I ran rSCAN calculations in GPAW 26.7.0 on 7 crystals of two elements, and the table below collects their density of states near the Fermi level and Fermi velocity. Structures had been relaxed with PBEsol prior to these runs. The mean atomic mass needs no calculation. It is fixed by the formula.

| crystal | structure | DOS within 0.2 eV of the Fermi level (states/eV per atom) | mean atomic mass (u) | mean Fermi velocity (×10⁵ m/s) |
|---|---|---|---|---|
| CuO | zinc blende | 1.12 | 39.8 | 2.90 |
| TiN | rock salt | 0.40 | 30.9 | 7.49 |
| TiNi | CsCl type | 1.25 | 53.3 | 3.65 |
| CePt | R-3m | 1.39 | 167.6 | 3.87 |
| NbN | rock salt | 0.46 | 53.5 | 8.83 |
| Ba3Sr | Fm-3m | 1.37 | 124.9 | 2.77 |
| CoS | NiAs type | 0.61 | 45.5 | 3.55 |

CePt has the highest density of states near the Fermi level here (1.39 states/eV per atom), while TiN has the lowest (0.40 states/eV per atom). Crystals with a higher mean atomic mass mostly have a higher density of states near the Fermi level as well, though not in every case. NbN and CuO do not fit the tendency. With 53.5 u against 39.8 u, NbN has the higher mean atomic mass, while its density of states near the Fermi level of 0.46 states/eV per atom is lower than the 1.12 states/eV per atom of CuO.